The table below lists the lattice parameter a and lattice parameter b of 6 crystals of space group Cmme that contain silicon, all calculated with r2SCAN in VASP 6.6.1.

\begin{tabular}{lrr}
\hline
crystal & a (Å) & b (Å) \\
\hline
HfCoPdSi2 & 5.373 & 9.908 \\
HfCoIrSi2 & 5.517 & 9.569 \\
HfCoRuSi2 & 5.537 & 9.427 \\
HfMoSi4 & 4.622 & 8.148 \\
NbMoSi4 & 4.591 & 7.991 \\
TaWSi4 & 4.592 & 7.962 \\
\hline
\end{tabular}

Where the lattice parameter b is larger, the lattice parameter a is mostly larger too. HfCoPdSi2 and HfCoRuSi2 run against this tendency: the lattice parameter b of HfCoPdSi2 is larger (9.908 Å against 9.427 Å), yet its lattice parameter a is smaller (5.373 Å against 5.537 Å). Taken on their own, the 3 crystals that contain cobalt give a mean lattice parameter b of 9.635 Å, against 8.034 Å for the rest.

It should be kept in mind that such calculations say nothing about whether every one of these crystals can be made. Some exist only on paper.